Crystals of three elements: calculated minimum direct gap, mean nearest-neighbour distance and density

The minimum direct gap, mean nearest-neighbour distance and density given below for 15 crystals of three elements come from calculations with PBE in VASP. The column of mean atomic masses is derived from the formulas, not from the calculations.

```
crystal            minimum direct gap (eV)  mean nearest-neighbour distance (Å)  mean atomic mass (u)  density (g/cm³)
Si3C2O10 (C2)                         5.97                                1.488                 17.88             1.92
Al2SiO5 (C2/c)                        5.56                                1.797                 20.26             3.87
MgAl2O4 (Pnma)                        4.70                                1.871                 20.32             3.63
Y2GeO5 (C2/c)                         4.10                                1.933                 41.30             4.71
SrHfO3 (R3m)                          4.08                                2.218                 62.82             7.36
ScTaO4 (Pbcn)                         3.33                                1.985                 48.32             6.80
SnTe2O6 (Pa-3)                        3.18                                1.919                 52.21             4.82
GePbCl4 (R-3m)                        3.13                                2.883                 70.27             4.37
HfSnO4 (C2/m)                         2.83                                2.068                 60.20             7.04
Cs2TeI6 (Fm-3m)                       1.72                                3.263                128.31             4.34
Al5AgS8 (F-43m)                       1.36                                2.359                 35.66             3.14
In4GeO8 (C2/m)                        1.11                                2.030                 50.76             5.99
ScAlN2 (I4_1/amd)                     1.05                                2.046                 24.99             4.09
NaFeN (P6_3mc)                        0.65                                2.067                 30.95             3.98
Pb2SeS (Pmm2)                         0.48                                2.979                131.36             7.58
```

At one end of the range sits Si3C2O10, whose minimum direct gap is 5.97 eV, and at the other end sits Pb2SeS, with 0.48 eV. There is a general tendency for the mean nearest-neighbour distance to be smaller where the minimum direct gap is larger. GePbCl4 and ScAlN2 run against this tendency. Although the minimum direct gap of GePbCl4 is larger, 3.13 eV as against 1.05 eV, its mean nearest-neighbour distance (2.883 Å) is larger than that of ScAlN2 (2.046 Å). Although the minimum direct gap is almost identical for SnTe2O6 (3.18 eV) and GePbCl4 (3.13 eV), the mean nearest-neighbour distance is 1.919 Å for the former and 2.883 Å for the latter.